The table below gives the band gap, mean nearest-neighbour distance and ionisation energy of 11 sheets that contain bismuth, all calculated with LDA in CP2K.

```
crystal                      form  band gap (eV)  mean nearest-neighbour distance (Å)  ionisation energy (eV)
YBiI6                    2 layers          2.828                               2.9859                     6.6
BiI3                     2 layers          2.291                               3.0600                     6.5
BiSbI6               single layer          2.240                               3.0151                     6.4
BiSbN2F2             single layer          1.669                               2.0792                     6.8
Bi4Se5S              single layer          0.797                               2.8555                     5.9
BiAs3Te4Se2          single layer          0.671                               2.7955                     5.1
Bi3SbSe6             single layer          0.670                               2.8338                     5.8
Ge2Bi2S5             single layer          0.587                               2.6787                     5.8
BiSbTeSe2    parallel, Se over Te          0.523                               2.8873                     5.4
Bi2Te3                   2 layers          0.511                               3.0762                     5.2
InBiSe3              single layer          0.441                               2.7399                     5.7
```

In this table the highest ionisation energy belongs to BiSbN2F2 (6.8 eV) and the lowest to BiAs3Te4Se2 (5.1 eV). A larger band gap generally goes with a higher ionisation energy in this table, with some exceptions. One exception is BiAs3Te4Se2: its band gap of 0.671 eV is larger than the 0.441 eV of InBiSe3, but its ionisation energy, 5.1 eV, is lower than that of InBiSe3, 5.7 eV. Splitting the table gives a mean ionisation energy of 5.2 eV for the 3 crystals that contain tellurium and of 6.2 eV for all others.